## Work function, mean nearest-neighbour distance, surface energy and density of states near the Fermi level of films that contain indium

The work function, mean nearest-neighbour distance, surface energy and density of states near the Fermi level of 11 films that contain indium are shown below. They were computed with the unnamed plane-wave code at the PBE level.

| crystal | crystal structure | film | work function (eV) | mean nearest-neighbour distance (Å) | surface energy (J/m²) | DOS within 0.2 eV of the Fermi level (states/eV per atom) |
|---|---|---|---|---|---|---|
| In2Ni3Bi2(110) | C2/m | 7.9 Å | 4.12 | 2.60 | 0.79 | 0.60 |
| InCu2Sb(11-20) | P-6m2 | 8.4 Å | 4.41 | 2.61 | 0.77 | 0.53 |
| Ta4InTe4Se4(001) | F-43m | 16.8 Å | 4.62 | 2.63 | 0.17 | 0.46 |
| In2SbP(11-20) | R-3m | 4.0 Å | 4.60 | 2.64 | 0.36 | 0.29 |
| GaIn5Pt3(100) | I-4m2 | 4.5 Å | 4.28 | 2.69 | 0.75 | 0.61 |
| InPd2Sb(100) | Pmma | 5.3 Å | 4.33 | 2.71 | 0.51 | 0.45 |
| In4AuPt(11-20) | R-3m | 4.6 Å | 4.10 | 2.79 | 0.62 | 0.54 |
| In2Ag(101) | I4/mcm | 6.6 Å | 3.97 | 2.89 | 0.47 | 0.51 |
| LaInPt(10-10) | P-62m | 6.7 Å | 2.69 | 2.89 | 1.03 | 0.91 |
| In2TeSe(110) | P4/mmm | 15.3 Å | 4.31 | 2.96 | 0.17 | 0.52 |
| La6MgIn(010) | Cm | 9.4 Å | 2.79 | 3.38 | 0.78 | 1.51 |

The smallest work function is found for LaInPt(10-10), with 2.69 eV. The largest is found for Ta4InTe4Se4(001), with 4.62 eV. The table shows a tendency. The higher the density of states near the Fermi level, the smaller the work function, in most cases. Compare GaIn5Pt3(100) and In2Ag(101). The density of states near the Fermi level is 0.61 states/eV per atom for GaIn5Pt3(100) and 0.51 states/eV per atom for In2Ag(101). The work function is 4.28 eV for GaIn5Pt3(100) and 3.97 eV for In2Ag(101). So GaIn5Pt3(100) has the higher density of states near the Fermi level but the larger work function. The table holds 3 crystals that contain antimony. The mean work function is 4.45 eV for these and 3.86 eV for the rest.